Listed below are 7 crystals of space group C2/m that contain oxygen together with their maximum zone-centre phonon frequency without LO shift, minimum optical phonon frequency and lattice parameter a, as calculated in the unnamed code at the PBEsol level.

| crystal | max. phonon at Γ, no LO shift (cm⁻¹) | min. optical phonon at Γ (cm⁻¹) | a (Å) |
|---|---|---|---|
| Al2O3 | 816.0 | 186.03 | 11.815 |
| Ga2O3 | 734.4 | 106.05 | 12.278 |
| La2ScAlO6 | 716.7 | 83.88 | 9.526 |
| In2O3 | 624.6 | 43.88 | 12.115 |
| Y2ScAlO6 | 723.7 | 34.49 | 9.302 |
| Lu2ScAlO6 | 722.2 | -69.02 | 9.249 |
| ScAlGa2O6 | 715.8 | -95.20 | 9.058 |

The lattice parameter a and the minimum optical phonon frequency tend to rise together: a larger lattice parameter a mostly goes with a higher minimum optical phonon frequency. The trend does not hold for Ga2O3 and Al2O3. Although the lattice parameter a of Ga2O3 is larger (12.278 Å against 11.815 Å), its minimum optical phonon frequency of 106.05 cm⁻¹ is lower than the 186.03 cm⁻¹ of Al2O3.

Averaged over the 4 crystals that contain scandium, the lattice parameter a is 9.284 Å. For the remaining crystals it is 12.069 Å. For the lattice parameter a, the extremes are Ga2O3 (12.278 Å) and ScAlGa2O6 (9.058 Å), the former being the largest and the latter the smallest. The phonon frequencies are listed below. Bear in mind that a negative value represents an imaginary frequency, so a structure with one is not stable in this form.